For this table we calculated the bulk modulus, Poisson's ratio, elastic constant C13 and mean nearest-neighbour distance of 14 crystals that contain ruthenium, using MACE-MPA-0 as implemented in MACE.

| crystal | structure | bulk modulus (GPa) | Poisson's ratio | C13 (GPa) | mean nearest-neighbour distance (Å) |
|---|---|---|---|---|---|
| NiIrRu2 | P3m1 | 289.0 | 0.2813 | 167.2 | 2.600 |
| GaCo4Ru3 | P4/mmm | 214.5 | 0.2940 | 164.6 | 2.571 |
| TiCuAgRu | P4mm | 102.6 | 0.3623 | 90.2 | 2.614 |
| LaYRu6B4 | P6/mmm | 179.6 | 0.3335 | 111.2 | 2.344 |
| Co2PtRuSi8 | P4/mmm | 165.2 | 0.4020 | 153.9 | 2.350 |
| CoAgRu2 | P6/mmm | 131.1 | 0.3378 | 78.4 | 2.536 |
| Co2NiRu | P3m1 | 209.1 | 0.2874 | 102.5 | 2.489 |
| Al2CuRu | P4/mmm | 160.9 | 0.2646 | 102.0 | 2.578 |
| Nb2CoRu | P4/mmm | 200.9 | 0.3981 | 179.1 | 2.709 |
| CoRuMo2 | P4/mmm | 252.9 | 0.3289 | 204.9 | 2.660 |
| NiRu2Si2Ge | P4/mmm | 233.1 | 0.3779 | 177.8 | 2.506 |
| TaNbRu2 | P4/mmm | 202.1 | 0.3539 | 142.9 | 2.733 |
| Co2PdRu2Si10 | R3m | 162.2 | 0.4312 | 151.7 | 2.371 |
| Nb2AgRu | P4/mmm | 145.7 | 0.3312 | 108.5 | 2.789 |

We see no clear connection between mean nearest-neighbour distance and Poisson's ratio across these crystals. Although Co2NiRu and NiRu2Si2Ge match closely in mean nearest-neighbour distance, at 2.489 Å and 2.506 Å, they differ clearly in Poisson's ratio, at 0.2874 and 0.3779.